Results for crystals that contain nitrogen: mean nearest-neighbour distance and density

For 9 crystals that contain nitrogen I calculated the mean nearest-neighbour distance and density with r2SCAN, using VASP, and the following table sets out the results. The column with the mean atomic mass needs no calculation, since the formula already fixes it.

| crystal | structure | mean nearest-neighbour distance (Å) | density (g/cm³) | mean atomic mass (u) |
|---|---|---|---|---|
| WMo7N8 | Cm | 2.150 | 9.91 | 60.47 |
| KAu2BN2 | I4/mmm | 1.986 | 8.41 | 78.64 |
| Zr5HfC3N3 | Cm | 2.300 | 7.90 | 59.39 |
| Y2TaN3O | Immm | 2.064 | 7.27 | 59.54 |
| Ga2InAsN2 | Cm | 2.073 | 6.18 | 59.53 |
| AlGa6Sb4N3 | R3m | 2.227 | 5.54 | 69.60 |
| Ge2PN3 | P2_1 | 1.667 | 4.94 | 36.38 |
| LaSc6AlN8 | C2/m | 2.154 | 4.71 | 34.23 |
| AlB5N6 | P3m1 | 1.576 | 3.44 | 13.76 |

- Of the crystals in the table, WMo7N8 has the highest density (9.91 g/cm³) and AlB5N6 the lowest (3.44 g/cm³).
- If I compare two crystals from the table, the one with the higher density more often than not has the higher mean atomic mass.
- Compare Zr5HfC3N3 and AlGa6Sb4N3. The density is 7.90 g/cm³ for Zr5HfC3N3 and 5.54 g/cm³ for AlGa6Sb4N3, the mean atomic mass 59.39 u and 69.60 u. Here the crystal with the higher density has the lower mean atomic mass, contrary to the trend.
- The heavier atoms of AlGa6Sb4N3 would suggest a higher density, but they occupy more room (20.87 Å³ per atom against 12.48 Å³ for Zr5HfC3N3). That is what makes AlGa6Sb4N3 the less dense of the two.
- If I average the density over the 3 crystals that contain aluminium, I get 4.56 g/cm³. For the rest the mean is 7.44 g/cm³.

Keep in mind that some of these crystals exist only on paper, and calculations like these do not show which of them can be made.